# Crystals that contain gallium and their calculated band gap, density of states near the Fermi level, density and mean nearest-neighbour distance

The table below gives the band gap, density of states near the Fermi level, density and mean nearest-neighbour distance of 13 crystals that contain gallium, as calculated with r2SCAN+D3(BJ) in VASP 6.6.1.

| crystal | band gap (eV) | DOS within 0.2 eV of the Fermi level (states/eV per atom) | density (g/cm³) | mean nearest-neighbour distance (Å) |
|---|---|---|---|---|
| GaSbTe2Se (R3m) | 0.00 | 0.10 | 6.2 | 2.8345 |
| GaSb (I-4m2) | 0.00 | 0.35 | 6.9 | 2.8245 |
| Ga2GeTe4 (R-3m) | 0.00 | 0.41 | 6.3 | 2.7417 |
| Ga2InBi2Sb (P3m1) | 0.00 | 0.04 | 6.7 | 2.7208 |
| LiGaAg2 (Heusler) | 0.00 | 0.25 | 8.0 | 2.7023 |
| GaSbTeSe2 (C2/m) | 0.00 | 0.28 | 6.1 | 2.6934 |
| Ga2Au (antifluorite) | 0.00 | 0.29 | 10.0 | 2.6264 |
| GaIn2Se2S2 (P3m1) | 0.00 | 0.43 | 4.8 | 2.4834 |
| GaIn2SeS3 (P3m1) | 0.00 | 0.42 | 4.6 | 2.4527 |
| GaAgSeS (P-6m2) | 0.00 | 0.39 | 4.9 | 2.3982 |
| GaBSbN (P-6m2) | 0.00 | 0.06 | 4.7 | 2.0146 |
| Ga2CuSiO6 (P-6m2) | 0.00 | 0.16 | 5.2 | 1.7985 |
| GaB2PN2 (P3m1) | 0.00 | 0.12 | 4.4 | 1.7223 |

Crystals with a higher density tend, on the whole, to have a larger mean nearest-neighbour distance as well. An exception is found in Ga2Au and GaSbTe2Se. The density of Ga2Au is higher (10.0 g/cm³ against 6.2 g/cm³), but its mean nearest-neighbour distance, at 2.6264 Å, is smaller than that of GaSbTe2Se, at 2.8345 Å.

A further exception is found in Ga2CuSiO6 and GaIn2SeS3: Ga2CuSiO6 has the higher density (5.2 g/cm³ against 4.6 g/cm³), yet its mean nearest-neighbour distance (1.7985 Å) is smaller than that of GaIn2SeS3 (2.4527 Å). The largest mean nearest-neighbour distance in the table belongs to GaSbTe2Se (2.8345 Å). The smallest is that of GaB2PN2 (1.7223 Å).